Band gap, density, volume per atom and formation energy of crystals of space group P6_3mc that contain oxygen, calculated values

The following table gives the band gap, density, volume per atom and formation energy for 7 crystals of space group P6_3mc that contain oxygen. These values come from PBE calculations carried out in GPAW 26.7.0.

```
crystal  band gap (eV)  density (g/cm³)  volume per atom (Å³)  formation energy (eV/atom)
Mg6SiO8          0.876            2.253                 14.83                      −2.109
MgZn2O3          1.340            4.572                 12.29                      −1.821
ScAlCO           1.247            3.522                 11.78                      −1.738
SiGe6O8          2.756            3.883                 16.87                      −1.448
ZnO              0.667            5.481                 12.33                      −1.416
AlInCO           0.303            5.582                 12.63                      −0.613
AlTlCO           0.000            7.825                 13.76                      −0.148
```

Values of the band gap lie between 0.000 eV, for AlTlCO, and 2.756 eV, for SiGe6O8. Crystals with a larger band gap tend to have a lower density. Compared with Mg6SiO8, MgZn2O3 has a larger band gap (1.340 eV against 0.876 eV) but a higher density (4.572 g/cm³ against 2.253 g/cm³), contrary to the trend. For the 3 crystals that contain carbon, the mean band gap is 0.517 eV. The remaining crystals average 1.410 eV. The band gaps here come from PBE, which usually gives values smaller than measured ones.